Band gap, elastic constant C12, elastic constant C44 and elastic constant C13 for crystals of space group P-42m

Listed here are 15 crystals of space group P-42m with their band gap, elastic constant C12, elastic constant C44 and elastic constant C13. All values were calculated with PBEsol in VASP 6.6.1. Band gaps calculated with PBEsol are usually smaller than measured ones.

| crystal | band gap (eV) | C12 (GPa) | C44 (GPa) | C13 (GPa) |
|---|---|---|---|---|
| Cu2HgI4 | 0.31 | 21.18 | 12.9 | 18.0 |
| Al2HgTe4 | 0.81 | 34.72 | 19.6 | 23.0 |
| Cd4TeSe2S | 0.43 | 45.21 | 21.9 | 45.4 |
| ZnAl2Te4 | 1.45 | 32.74 | 28.3 | 27.0 |
| Zr3HfO8 | 4.08 | 130.62 | 31.6 | 68.3 |
| In4SbAsP2 | 0.00 | 44.62 | 33.6 | 44.4 |
| AlGaIn2As4 | 0.24 | 47.84 | 42.3 | 48.2 |
| ScGaB2N4 | 2.23 | 188.20 | 51.9 | 165.8 |
| Al2GaInP4 | 1.46 | 61.75 | 55.5 | 61.2 |
| YGa2InN4 | 0.87 | 125.92 | 60.2 | 125.0 |
| YAl2InN4 | 1.31 | 131.00 | 63.5 | 132.3 |
| YAl2GaN4 | 1.82 | 137.17 | 74.5 | 140.0 |
| Ga4AsPN2 | 0.00 | 80.41 | 76.5 | 84.2 |
| ScGa2InN4 | 1.74 | 135.74 | 83.6 | 134.6 |
| ScAlGa2N4 | 2.52 | 149.77 | 105.1 | 145.0 |

With almost equal elastic constant C12, 130.62 GPa for Zr3HfO8 and 131.00 GPa for YAl2InN4, the two differ clearly in band gap: 4.08 eV against 1.31 eV. Where the elastic constant C12 is higher, the band gap is in most cases larger too. For Ga4AsPN2 and ZnAl2Te4, the tendency is reversed. Although Ga4AsPN2 has the higher elastic constant C12 (80.41 GPa against 32.74 GPa), its band gap of 0.00 eV is smaller than that of ZnAl2Te4, 1.45 eV.